**Computed densities of states near the Fermi level for a set of crystals that contain tantalum**

Below we give the densities of states near the Fermi level for 6 crystals that contain tantalum, as calculated with PBE in CP2K. All calculations use structures that we first relax with PBEsol. We derive the mean atomic mass from each formula, independently of the calculations.

| crystal | structure | mean atomic mass (u) | DOS within 0.2 eV of the Fermi level (states/eV per atom) |
|---|---|---|---|
| Ta4GeSnC4 | Imm2 | 96.32 | 0.609 |
| Ta3Nb3Ga2 | Pmm2 | 120.13 | 1.313 |
| HfTi2TaSi4 | Pmmm | 70.94 | 0.557 |
| TiTaCo6 | P4/mmm | 72.80 | 1.051 |
| Ti2TaWN2 | P4mm | 81.42 | 0.780 |
| TiTa | I4_1/amd | 114.41 | 1.713 |

TiTa has the highest density of states near the Fermi level in the table (1.713 states/eV per atom), and HfTi2TaSi4 has the lowest density of states near the Fermi level (0.557 states/eV per atom). A higher density of states near the Fermi level mostly goes with a higher mean atomic mass in this set. The trend does not hold for TiTaCo6 and Ta4GeSnC4. Although the density of states near the Fermi level of TiTaCo6 is higher (1.051 states/eV per atom against 0.609 states/eV per atom), its mean atomic mass is lower (72.80 u against 96.32 u).